# Computed outward shift of the neighbours and defect formation energy across point defects in crystals that contain oxygen

This table collects calculated outward shift of the neighbours and defect formation energy for 15 point defects in crystals that contain oxygen, obtained with PBEsol in VASP 6.6.1.

| crystal | crystal structure | defect | mean outward shift of neighbours (Å) | defect formation energy (eV) |
|---|---|---|---|---|
| LaYO3 | P2/m | La vacancy, cell of 29 atoms | 0.4 | 11.2 |
| Sc2GaInO6 | P-3m1 | Ga-on-Sc antisite, cell of 30 atoms | -0.1 | 3.6 |
| BaSrTi2O6 | P4mm | O vacancy (site 1 of 4), cell of 29 atoms | 0.1 | 5.3 |
| KCu3O2 | R-3m | Cu vacancy, cell of 23 atoms | 0.3 | -0.3 |
| K3TaNb2O9 | Amm2 | K vacancy (site 2 of 2), cell of 29 atoms | 0.0 | 4.5 |
| MgZnO2 | P3m1 | O vacancy (site 5 of 6), cell of 35 atoms | -0.1 | 5.4 |
| Zr3HfO8 | Pmm2 | O vacancy (site 6 of 6), cell of 23 atoms | -0.1 | 6.0 |
| BaZr2PbO6 | Amm2 | O vacancy (6-fold site), cell of 29 atoms | 0.1 | 6.4 |
| AlCuO2 | P6_3/mmc | Cu-on-Al antisite, cell of 32 atoms | 0.1 | 6.5 |
| MgZn3O4 | Pmm2 | Mg vacancy, −1% biaxial strain in the (001) plane, cell of 31 atoms | 0.2 | 8.1 |
| BaTiO3 | P4mm | Ba vacancy, −1% biaxial strain in the (001) plane, cell of 29 atoms | 0.0 | 8.9 |
| HfNbO4 | P-42_1m | Hf vacancy, cell of 23 atoms | 0.2 | 3.5 |
| ZrHf3O8 | P1 | O vacancy (site 1 of 8), cell of 35 atoms | 0.0 | 6.6 |
| Sr2TiSnO6 | I4/m | Sr vacancy, cell of 29 atoms | 0.1 | 9.1 |
| AlIn3O6 | R3 | In vacancy (site 3 of 3), cell of 39 atoms | 0.1 | 8.0 |

No clear tendency links the defect formation energy of these crystals to their outward shift of the neighbours.